## A table of formation energy and mean nearest-neighbour distance for crystals that contain cobalt

For 13 crystals that contain cobalt, the table gives the formation energy and mean nearest-neighbour distance. These are calculated values, obtained with SevenNet-0 in SevenNet 0.13.0.

```
crystal    structure  formation energy (eV/atom)  mean nearest-neighbour distance (Å)
FeCoB2        Pmn2_1                      −0.411                                1.949
FeCoB2        Pmc2_1                      −0.419                                1.962
Fe3Co3S8        R-3m                      −0.432                                2.180
Co3Ni3Pd         R3m                       0.077                                2.474
GaFeCo2      Heusler                      −0.247                                2.478
NbCo3       P6_3/mmc                      −0.169                                2.483
CoNi3W8        Pm-3m                       0.527                                2.487
TiNbCo4         Pmma                      −0.260                                2.488
Ta4CoNi       P4/nmm                       0.145                                2.550
Co3Cu3Sn2       Pmm2                       0.055                                2.577
InCo2Ni       I4/mmm                       0.128                                2.619
CoAg3           Cmmm                       0.284                                2.653
CoAg2      CdI2 type                       0.318                                2.725
```

- There is a tendency for the mean nearest-neighbour distance and the formation energy to rise together, so a larger mean nearest-neighbour distance usually comes with a higher formation energy.
- The trend does not hold for TiNbCo4 and Co3Ni3Pd. With 2.488 Å against 2.474 Å, TiNbCo4 has the larger mean nearest-neighbour distance, and still its formation energy, at −0.260 eV/atom, is lower than that of Co3Ni3Pd, at 0.077 eV/atom.
- If we split the table, the 4 crystals that contain iron come to a mean formation energy of −0.377 eV/atom, compared with 0.123 eV/atom for the remaining ones.